Consider the following 9 films that contain lithium. Their minimum direct gap, ionisation energy and electron affinity were calculated using GPAW at the HSE06@PBE level, and the results are given in the table. All geometries were taken from earlier relaxations with r2SCAN.

| crystal | crystal structure | film | minimum direct gap (eV) | ionisation energy (eV) | electron affinity (eV) |
|---|---|---|---|---|---|
| Li2TaNbO6(11-20) | R-3 | 7.7 Å | 4.75 | 8.057 | 3.3 |
| LiBr(001) | rock salt | 13.8 Å | 6.01 | 7.400 | 1.4 |
| Li3Al2GaO6(010) | C2/m | 12.8 Å | 5.17 | 7.291 | 2.1 |
| LiGaSe2(110) | I-42d | 6.2 Å | 3.36 | 6.529 | 3.2 |
| LiInO2(110) | I4_1/amd | 7.7 Å | 2.95 | 6.407 | 3.6 |
| Na5LiC6(010) | Imm2 | 18.2 Å | 4.55 | 5.626 | 1.1 |
| CsLiS(11-20) | P6_3/mmc | 4.3 Å | 2.94 | 4.172 | 1.2 |
| Li4HN(110) | I4_1/a | 6.8 Å | 2.87 | 4.118 | 1.4 |
| CaLiN(010) | Pnma | 7.3 Å | 1.84 | 3.780 | 2.1 |

As a general tendency, where the ionisation energy is higher, the minimum direct gap is larger too. Compare Li2TaNbO6(11-20) with LiBr(001). The ionisation energy of Li2TaNbO6(11-20) is higher (8.057 eV against 7.400 eV), while its minimum direct gap is smaller (4.75 eV against 6.01 eV). The ionisation energy is highest for Li2TaNbO6(11-20) (8.057 eV) and lowest for CaLiN(010) (3.780 eV).